For 13 crystals of space group C2/m we compute the densities of states near the Fermi level with r2SCAN+rVV10, using VASP, and collect the results in the table below. The geometries rest on PBE, with which we relax each crystal before the calculations reported here. The calculations do not produce the mean atomic mass. We obtain it from the formula.

| crystal | DOS within 0.2 eV of the Fermi level (states/eV per atom) | mean atomic mass (u) |
|---|---|---|
| CrCoB8 | 0.31 | 19.74 |
| B2AsN | 0.13 | 27.64 |
| Al2Cu | 0.27 | 39.17 |
| LaZrFe4Si4 | 0.71 | 56.59 |
| LaHfFe4Si4 | 0.69 | 65.31 |
| LaTaFe4Si4 | 0.70 | 65.56 |
| NbMoAs4 | 0.54 | 81.42 |
| WP2 | 0.26 | 81.93 |
| MoAs2 | 0.34 | 81.93 |
| Ni3Ru4 | 1.06 | 82.91 |
| Ge3Sn4 | 0.44 | 98.96 |
| WAs2 | 0.38 | 111.23 |
| W2As3 | 0.35 | 118.49 |

Among these crystals, Ni3Ru4 has the highest density of states near the Fermi level, 1.06 states/eV per atom, and B2AsN the lowest, 0.13 states/eV per atom. The data reveal no systematic link between the mean atomic mass and the density of states near the Fermi level.